For 9 crystals of space group P-6m2, we collect here the density of states near the Fermi level, degree of spin polarisation near the Fermi level and maximum atomic spin moment as obtained from PBE calculations carried out in SIESTA 5.4.2. All calculations start from crystal structures that were first relaxed with PBEsol. The column for mean atomic mass is derived from the chemical formula rather than from the calculations.

```json
[
  {"crystal": "Mn2CoCuGe2", "DOS within 0.2 eV of the Fermi level (states/eV per atom)": 0.67, "degree of spin polarisation (%)": 13, "max. spin moment of an atom (μB)": 2.78, "mean atomic mass (u)": 62.94},
  {"crystal": "Mn2CoNiGe2", "DOS within 0.2 eV of the Fermi level (states/eV per atom)": 0.74, "degree of spin polarisation (%)": 16, "max. spin moment of an atom (μB)": 2.75, "mean atomic mass (u)": 62.13},
  {"crystal": "CoNi4Cu5", "DOS within 0.2 eV of the Fermi level (states/eV per atom)": 0.89, "degree of spin polarisation (%)": 24, "max. spin moment of an atom (μB)": 1.65, "mean atomic mass (u)": 61.14},
  {"crystal": "Mn2CoAuGe2", "DOS within 0.2 eV of the Fermi level (states/eV per atom)": 0.79, "degree of spin polarisation (%)": 30, "max. spin moment of an atom (μB)": 3.34, "mean atomic mass (u)": 85.17},
  {"crystal": "Co3Ge2", "DOS within 0.2 eV of the Fermi level (states/eV per atom)": 0.92, "degree of spin polarisation (%)": 33, "max. spin moment of an atom (μB)": 0.87, "mean atomic mass (u)": 64.41},
  {"crystal": "FeNiIr2", "DOS within 0.2 eV of the Fermi level (states/eV per atom)": 1.07, "degree of spin polarisation (%)": 36, "max. spin moment of an atom (μB)": 1.97, "mean atomic mass (u)": 124.74},
  {"crystal": "Y2MnFeO6", "DOS within 0.2 eV of the Fermi level (states/eV per atom)": 0.28, "degree of spin polarisation (%)": 39, "max. spin moment of an atom (μB)": 3.68, "mean atomic mass (u)": 38.46},
  {"crystal": "Sc2V", "DOS within 0.2 eV of the Fermi level (states/eV per atom)": 1.01, "degree of spin polarisation (%)": 45, "max. spin moment of an atom (μB)": 1.29, "mean atomic mass (u)": 46.95},
  {"crystal": "In3Co4Au", "DOS within 0.2 eV of the Fermi level (states/eV per atom)": 1.08, "degree of spin polarisation (%)": 65, "max. spin moment of an atom (μB)": 1.88, "mean atomic mass (u)": 97.15}
]
```

In terms of maximum atomic spin moment, the table spans from Co3Ge2, at 0.87 μB, up to Y2MnFeO6, at 3.68 μB. A larger maximum atomic spin moment generally goes along with a lower density of states near the Fermi level in this set.

Not every pair follows this pattern. Although In3Co4Au has a larger maximum atomic spin moment than Co3Ge2, 1.88 μB versus 0.87 μB, its density of states near the Fermi level of 1.08 states/eV per atom is higher than that of Co3Ge2, which is 0.92 states/eV per atom. Likewise, FeNiIr2 has a larger maximum atomic spin moment than CoNi4Cu5 (1.97 μB and 1.65 μB, respectively), but the density of states near the Fermi level of FeNiIr2 is higher: 1.07 states/eV per atom, compared with 0.89 states/eV per atom for CoNi4Cu5. The mean maximum atomic spin moment is 3.14 μB among the 4 crystals that contain manganese and 1.53 μB among the remaining ones.